Films that contain oxygen, with computed band gap and ionisation energy

Calculations with HSE06 in the unnamed plane-wave code were carried out for 13 films that contain oxygen, and the resulting band gap and ionisation energy are tabulated below. The crystal structures had been relaxed with PBE before these calculations were made.

```
crystal        crystal structure    film  band gap (eV)  ionisation energy (eV)
CO2(001)                P4_12_12   7.1 Å           7.56                  10.587
TiO2(010)                   Pbca   9.3 Å           4.21                   9.058
NbAlO4(100)                 C2/m  17.5 Å           4.74                   8.739
Zr3HfO8(001)                Immm   6.9 Å           5.30                   8.464
TiZnO3(010)               Pna2_1   7.6 Å           4.54                   8.130
MgSnO3(11-20)                R-3  10.7 Å           2.78                   7.830
SnO2(100)               P4_2/nmc   7.2 Å           1.62                   7.730
Mg2SnO4(100)                Pbam  13.0 Å           3.20                   7.610
SiO2(110)                 C222_1  13.2 Å           3.17                   7.605
MgZn2O3(010)                Imm2   4.9 Å           3.42                   6.811
MgO(110)               rock salt  10.5 Å           3.43                   5.530
InCuO2(11-20)               R-3m   8.4 Å           1.34                   5.201
CuScO2(11-20)           P6_3/mmc   4.9 Å           3.18                   4.841
```

As a rule, though not without exceptions, the ionisation energy is higher for those crystals whose band gap is larger. The trend does not hold for MgO(110) and MgSnO3(11-20): although MgO(110) has the larger band gap of the two (3.43 eV against 2.78 eV), its ionisation energy of 5.530 eV is lower than the 7.830 eV of MgSnO3(11-20). The largest band gap in the table is found for CO2(001), at 7.56 eV, and the smallest band gap for InCuO2(11-20), at 1.34 eV.